Below are band gap and ionisation energy for 6 films with (11-20) faces. These are calculated values, obtained with rev-vdW-DF2 in CP2K. The geometries used here come from a prior r2SCAN relaxation.

| crystal | crystal structure | film | band gap (eV) | ionisation energy (eV) |
|---|---|---|---|---|
| Sc3AlN4(11-20) | R-3m | 7.8 Å | 0.2 | 3.59 |
| Si3Ge2C(11-20) | P3m1 | 3.6 Å | 0.6 | 5.01 |
| Ga2In2AsN3(11-20) | R3m | 7.1 Å | 0.3 | 5.11 |
| In5As4P(11-20) | R3m | 8.6 Å | 0.9 | 5.07 |
| AlBN2(11-20) | R3m | 7.1 Å | 2.1 | 5.05 |
| Ge3Sn2Te4Se(11-20) | R3m | 4.3 Å | 0.9 | 4.94 |

The band gap does not follow the ionisation energy in any clear way in these data. Si3Ge2C(11-20) and AlBN2(11-20) are close in ionisation energy (5.01 eV, 5.05 eV) but not in band gap (0.6 eV, 2.1 eV).